**Data on density of states near the Fermi level and work function for films that contain zinc**

Covered here: 11 films that contain zinc, each with its density of states near the Fermi level and work function as calculated by r2SCAN in the unnamed plane-wave code. Relaxation of the structures had been done with PBE ahead of these runs.

\begin{tabular}{lrrrr}
\hline
crystal & crystal structure & film & DOS within 0.2 eV of the Fermi level (states/eV per atom) & work function (eV) \\
\hline
Na2Zn(101) & I4/mcm & 11.2 Å & 0.47 & 2.69 \\
MnZnPd4(010) & P2\_1/m & 8.3 Å & 0.29 & 4.52 \\
ZnCuS2(11-20) & P3m1 & 9.4 Å & 0.54 & 6.02 \\
LaZnNiSi(100) & Cmmm & 10.4 Å & 0.58 & 3.61 \\
ZnPd(101) & P4/mmm & 13.3 Å & 0.28 & 4.65 \\
ZnAgPt2(110) & P4/mmm & 8.1 Å & 0.42 & 4.84 \\
Zn2NiPd(110) & Pmmm & 4.3 Å & 0.44 & 4.54 \\
ZnPb(110) & CsCl type & 7.8 Å & 0.50 & 4.05 \\
Zn2Cu5(11-20) & R-3m & 5.3 Å & 0.30 & 4.33 \\
ZnCu2PbS4(100) & I-4 & 13.9 Å & 0.63 & 5.59 \\
Mg3Zn4Cu2O9(010) & – & 15 Å, Cu at the surface & 0.09 & 5.64 \\
\hline
\end{tabular}

Sorted by density of states near the Fermi level, the crystals fall in no recognizable order of work function. Values of density of states near the Fermi level range from 0.09 states/eV per atom for Mg3Zn4Cu2O9(010) up to 0.63 states/eV per atom for ZnCu2PbS4(100).